## Calculated formation energies of crystals that contain selenium

This section turns to 15 crystals that contain selenium, whose formation energies were computed with rVV10 as implemented in VASP and are listed in the table that follows. It should be kept in mind that the mean atomic mass is determined by the formula and is not an outcome of the calculations.

| crystal | mean atomic mass (u) | formation energy (eV/atom) |
|---|---|---|
| NiGeSe2 (P4mm) | 72.3 | 0.00 |
| PtGeSe2 (P4mm) | 106.4 | −0.04 |
| Mo3SnTe6Se2 (Imm2) | 110.8 | −0.14 |
| TlCuSe2 (I-42d) | 106.5 | −0.19 |
| Mo4Te5Se3 (Pm) | 104.9 | −0.27 |
| GaGe2SbSe5 (P3m1) | 81.3 | −0.29 |
| W2TeSe3 (C2/m) | 122.0 | −0.31 |
| GaInGe2Se5 (P3m1) | 80.5 | −0.34 |
| GePbSe2 (P2_1/m) | 109.4 | −0.39 |
| SnPbTeSe (Pm) | 133.1 | −0.42 |
| MgGeSe2 (P4mm) | 63.7 | −0.43 |
| Nb2W2Te4SeS3 (P3m1) | 103.3 | −0.48 |
| BaSnTeSe2 (R3m) | 108.3 | −0.76 |
| HfIn2Se3 (P2_1/m) | 107.5 | −0.81 |
| Ti2MoSe6 (C2/m) | 73.9 | −0.82 |

In this table, the mean atomic mass and the formation energy do not appear to be related in any clear way. PtGeSe2 and HfIn2Se3 have nearly the same mean atomic mass, 106.4 u and 107.5 u, yet their values of formation energy differ clearly, at −0.04 eV/atom and −0.81 eV/atom.